We calculated the minimum direct gaps of 10 crystals of three elements with r2SCAN, using VASP 6.6.1, and the results are listed below. The crystal structures had been relaxed with PBEsol before these calculations. The mean atomic mass does not come out of the calculations but follows from the chemical formula.

| crystal | structure | minimum direct gap (eV) | mean atomic mass (u) |
|---|---|---|---|
| ZnPb4Se5 | I-4m2 | 0.77 | 129 |
| AlGa2As3 | Imm2 | 1.38 | 65 |
| GaInP2 | P-4m2 | 1.42 | 62 |
| HfSnO4 | Cmmm | 3.04 | 60 |
| Cu7AuO4 | P2/m | 0.64 | 59 |
| Zn5Se2S3 | R3m | 2.08 | 58 |
| NaAgCl2 | P4/mmm | 3.99 | 50 |
| LaScO3 | R32 | 4.52 | 46 |
| GaCuO2 | P6_3/mmc | 2.15 | 41 |
| ZnSiO3 | R-3 | 4.86 | 28 |

Crystals with a larger minimum direct gap tend to have a lower mean atomic mass, though not in every case. The tendency does not hold for AlGa2As3 and Cu7AuO4. The minimum direct gap of AlGa2As3 is 1.38 eV and that of Cu7AuO4 is 0.64 eV, but the mean atomic mass of AlGa2As3 (65 u) is higher than that of Cu7AuO4 (59 u).